# Table of electron affinity and minimum direct gap for films that contain aluminium

Using GPAW 26.7.0 with local orbitals, the electron affinity and minimum direct gap of 8 films that contain aluminium were calculated with PBEsol. The results are tabulated below. Structural relaxation had been carried out separately, with PBE, prior to these calculations.

| crystal | crystal structure | film | electron affinity (eV) | minimum direct gap (eV) |
|---|---|---|---|---|
| Al2AsP(010) | Cm | 6.0 Å | 5.1 | 0.3 |
| AlGa2As2P(11-20) | P3m1 | 6.0 Å | 4.9 | 0.6 |
| Al5Ga3In2N10(11-20) | – | 8 Å, In at the surface | 4.0 | 1.3 |
| AlGaInAs3(010) | Imm2 | 4.2 Å | 3.8 | 1.4 |
| GaAlN2(11-20) | – | 8 Å, Ga at the surface | 3.7 | 2.0 |
| Al2SbAs(11-20) | P3m1 | 4.2 Å | 3.6 | 1.8 |
| Al5Ga3B2N10(11-20) | – | 8 Å, B at the surface | 3.3 | 2.1 |
| Sc2Al5Ga3N10(11-20) | – | 8 Å, Sc at the surface | 2.1 | 2.3 |

In general, the minimum direct gap is smaller where the electron affinity is larger. One exception is given by GaAlN2(11-20) and Al2SbAs(11-20), with values of electron affinity of 3.7 eV and 3.6 eV and values of minimum direct gap of 2.0 eV and 1.8 eV. Here the crystal with the larger electron affinity, GaAlN2(11-20), has the larger minimum direct gap.

The mean electron affinity is 3.3 eV for the 4 crystals that contain nitrogen and 4.3 eV for all others. The largest electron affinity in the table is found for Al2AsP(010) (5.1 eV), the smallest for Sc2Al5Ga3N10(11-20) (2.1 eV).